Calculated mean nearest-neighbour distance and density of states near the Fermi level for 16 crystals that contain titanium follow. Method: r2SCAN, program: unnamed code.

| crystal | structure | mean nearest-neighbour distance (Å) | DOS within 0.2 eV of the Fermi level (states/eV per atom) |
|---|---|---|---|
| TiNbAl5Mo | P4/mmm | 2.7683 | 0.50 |
| Ti2Pd | P4/nmm | 2.6805 | 1.19 |
| Ti2Mo3 | R-3m | 2.6751 | 0.95 |
| TiSe | NiAs type | 2.5997 | 0.65 |
| TiNi | CsCl type | 2.5892 | 1.25 |
| TiCu2 | Cmcm | 2.5608 | 0.51 |
| Ti3AlGe | Pm-3m | 2.5184 | 0.87 |
| ZrTiV2Si4 | Pmm2 | 2.5150 | 0.51 |
| SrTiN2 | P-6m2 | 2.2769 | 0.16 |
| Ti6ZnAlC2 | P4/mmm | 2.2483 | 0.57 |
| TiMoSiC | P6_3mc | 2.2400 | 0.33 |
| TiNb2CN2 | P3m1 | 2.1768 | 0.43 |
| Ba2TiMoO6 | Fm-3m | 2.1719 | 0.35 |
| Ti3VC4 | I4/mmm | 2.1293 | 0.30 |
| Ti3CN2 | I4/mmm | 2.1157 | 0.34 |
| TiB | Pnma | 2.0793 | 0.46 |

In most pairs of crystals, the one with the higher density of states near the Fermi level also has the larger mean nearest-neighbour distance. TiB and SrTiN2 break the pattern. Density of states near the Fermi level: 0.46 states/eV per atom for TiB, 0.16 states/eV per atom for SrTiN2. Mean nearest-neighbour distance: 2.0793 Å for TiB, 2.2769 Å for SrTiN2, so the mean nearest-neighbour distance of TiB is smaller.

Density of states near the Fermi level is highest for TiNi, at 1.25 states/eV per atom, and lowest for SrTiN2, at 0.16 states/eV per atom. Mean density of states near the Fermi level: 0.31 states/eV per atom for the 3 crystals that contain nitrogen, 0.65 states/eV per atom for the rest.